For 7 crystals of space group Immm that contain palladium, the lattice parameter b, lattice parameter a, band gap and density were calculated with PBEsol using SIESTA, and the results are collected in the table below.

\begin{tabular}{lrrrr}
\hline
crystal & b (Å) & a (Å) & band gap (eV) & density (g/cm³) \\
\hline
K2PdO2 & 5.26 & 3.155 & 1.3 & 4.256 \\
Li2PdO2 & 3.82 & 2.994 & 1.1 & 4.883 \\
Li2PdSe2 & 4.96 & 3.708 & 0.2 & 4.431 \\
Au2Pd3 & 3.89 & 2.818 & 0.0 & 15.335 \\
Ag2PdO2 & 4.54 & 2.992 & 0.0 & 8.800 \\
NiPd2Si6 & 5.88 & 3.890 & 0.0 & 5.439 \\
Pd3Pt2 & 3.89 & 2.739 & 0.0 & 16.156 \\
\hline
\end{tabular}

The lattice parameter a and the density broadly move in opposite directions: entries whose lattice parameter a is larger mostly have a density that is lower. One departure from the trend involves NiPd2Si6 and K2PdO2. The lattice parameter a is 3.890 Å for NiPd2Si6 and 3.155 Å for K2PdO2, whereas the density is 5.439 g/cm³ and 4.256 g/cm³ respectively, so the density of NiPd2Si6 is higher despite its larger lattice parameter a. Of the crystals listed, NiPd2Si6 has the largest lattice parameter a, at 3.890 Å, and Pd3Pt2 the smallest lattice parameter a, at 2.739 Å.